### Calculated change in volume per atom and distance to the site's neighbours for cerium-doped crystals that contain nitrogen

The table lists the change in volume per atom and distance to the site's neighbours of 7 cerium-doped crystals that contain nitrogen, calculated with MACE-MPA-0 in MACE.

| crystal | crystal structure | defect | change in volume (%) | mean distance to neighbours (Å) |
|---|---|---|---|---|
| Si2GeSn3N8 | Pm | Ce-doped, cell of 28 atoms | 1.6 | 2.2150 |
| Si5GeN8 | I-4 | Ce-doped, cell of 28 atoms | 6.1 | 2.2140 |
| Si7Ge5N16 | P1 | Ce-doped, cell of 28 atoms | 4.0 | 2.1779 |
| Ge3N4 | P6_3/m | Ce-doped, cell of 28 atoms | 5.0 | 2.1608 |
| Si3N4 | P31c | Ce-doped, cell of 28 atoms | 5.0 | 2.1531 |
| Si3Ge3N8 | P-6 | Ce-doped, cell of 28 atoms | 6.9 | 2.1376 |
| Si2GeN4 | Pm | Ce-doped, cell of 28 atoms | 6.9 | 2.1191 |

In most of the table, where the distance to the site's neighbours is larger, the change in volume per atom is smaller. Ce-doped Si5GeN8 and Ce-doped Ge3N4 run against this tendency. Although the distance to the site's neighbours of Ce-doped Si5GeN8 is larger, 2.2140 Å as against 2.1608 Å, its change in volume per atom (6.1 %) is larger than that of Ce-doped Ge3N4 (5.0 %).